We calculated the lattice parameter a and Fermi velocity for 8 crystals of the Cu3Au type using PBEsol in the unnamed plane-wave code, and the results are gathered in the table. Unlike the other columns, the mean atomic mass comes from the formula alone and needs no calculation.

```
crystal  a (Å)  mean atomic mass (u)  mean Fermi velocity (×10⁵ m/s)
W3Mo      3.99                   162                             4.4
CrRh3     3.74                    90                             4.8
NbRu3     3.85                    99                             5.0
Nb3Ni     3.99                    84                             3.6
Ta3Rh     4.06                   161                             3.8
NbW3      4.04                   161                             3.5
Li3Si     3.91                    12                             6.5
PtRu3     3.80                   125                             6.1
```

As a rough rule in this set, the larger the lattice parameter a, the lower the Fermi velocity, with some pairs breaking the pattern. There are exceptions, Li3Si among them. Its lattice parameter a (3.91 Å) is larger than that of CrRh3 (3.74 Å), while its Fermi velocity (6.5 ×10⁵ m/s) is higher than that of CrRh3 (4.8 ×10⁵ m/s). The lattice parameter a spans a range from 3.74 Å for CrRh3 up to 4.06 Å for Ta3Rh, which mark the smallest and largest values in the set.